### Calculated ionisation energy, band gap and electron affinity for films with (0001) faces that contain oxygen

Calculations with r2SCAN in VASP gave ionisation energy, band gap and electron affinity for 10 films with (0001) faces that contain oxygen, as tabulated below. Before the calculations, each structure was relaxed with PBEsol.

```
crystal,crystal structure,film,ionisation energy (eV),band gap (eV),electron affinity (eV)
In2O3(0001),R-3c,4.9 Å,5.78,1.7,4.1
Bi2O3(0001),R-3c,6.9 Å,4.16,2.5,1.7
Al5InO9(0001),–,"13 Å, In at the surface",4.56,2.5,2.1
Al3InO6(0001),–,"9 Å, In at the surface",4.66,2.5,2.1
TiZnO3(0001),R-3,4.6 Å,6.25,3.2,3.0
Gd2O3(0001),P-3m1,5.8 Å,6.15,3.8,2.3
MgGeO3(0001),R-3,4.6 Å,5.29,4.0,1.3
Al2O3(0001),P3_121,8.3 Å,7.30,4.2,3.1
La2O3(0001),P-3m1,6.0 Å,5.79,4.5,1.3
Y2O3(0001),P-3m1,5.8 Å,6.67,4.6,2.1
```

Band gap is largest for Y2O3(0001) (4.6 eV) and smallest for In2O3(0001) (1.7 eV). Crystals with a higher ionisation energy mostly have a larger band gap as well. The tendency does not hold for In2O3(0001) and Bi2O3(0001). With ionisation energy values of 5.78 eV and 4.16 eV, the band gap of In2O3(0001) is smaller: 1.7 eV against 2.5 eV. Mean band gap is 2.2 eV for the 3 crystals that contain indium and 3.8 eV for the rest. The ionisation energy of In2O3(0001) is 5.78 eV, close to 5.79 eV for La2O3(0001). Their band gap values, 1.7 eV and 4.5 eV, are clearly apart.